## Density of states near the Fermi level and work function of films with (001) faces

For 14 films with (001) faces, the table gives density of states near the Fermi level and work function as calculated with r2SCAN+rVV10 in VASP. These calculations use structures previously relaxed with r2SCAN.

```
crystal,crystal structure,film,DOS within 0.2 eV of the Fermi level (states/eV per atom),work function (eV)
MoO2(001),P4_2/mnm,5.4 Å,0.258,4.409
ZrTa2C3(001),I4/mmm,20.3 Å,0.326,3.700
MgAl2Cu(001),Cmcm,14.1 Å,0.346,4.403
NiSi(001),P2_13,6.7 Å,0.353,4.729
Sr2VO4(001),I4/mmm,6.3 Å,0.373,1.961
PtGe(001),Pnma,9.1 Å,0.399,4.834
Ti2NbN3(001),I4/mmm,12.8 Å,0.450,3.175
ThN(001),rock salt,12.8 Å,0.453,2.420
RuO2(001),rutile,7.7 Å,0.482,4.437
Ba2IrO4(001),I4/mmm,19.8 Å,0.520,2.212
CoWP(001),Pnma,6.7 Å,0.560,4.329
CaBi2(001),Cmcm,11.3 Å,0.633,3.961
IrW(001),Pmma,19.2 Å,0.701,5.200
Mo(001),bcc,9.4 Å,0.975,3.899
```

No clear link between work function and density of states near the Fermi level appears in these data.